## On the electron affinity and ionisation energy of films with (0001) faces

In this table you will find 6 films with (0001) faces. I computed their electron affinity and ionisation energy with HSE03, running VASP 6.6.1. The crystal structures had been relaxed beforehand with a different method, PBE.

| crystal | crystal structure | film | electron affinity (eV) | ionisation energy (eV) |
|---|---|---|---|---|
| CsRb2Bi(0001) | – | 12 Å, Cs at the surface | 1.78 | 2.1 |
| Na3P(0001) | P6_3/mmc | 13.3 Å | 2.04 | 2.9 |
| Li3Bi(0001) | – | 8 Å, Li at the surface | 2.02 | 3.3 |
| NaLi2Bi(0001) | – | 8 Å, Na at the surface | 1.77 | 2.1 |
| SiO2(0001) | P3_121 | 9.2 Å | 4.51 | 9.4 |
| Rb2KBi(0001) | – | 12 Å, K at the surface | 2.23 | 2.6 |

Where the electron affinity is larger, the ionisation energy is mostly higher as well. Compare Rb2KBi(0001) and Li3Bi(0001). The electron affinity is 2.23 eV for Rb2KBi(0001) and 2.02 eV for Li3Bi(0001), the ionisation energy 2.6 eV and 3.3 eV. Here the crystal with the larger electron affinity has the lower ionisation energy, contrary to the trend.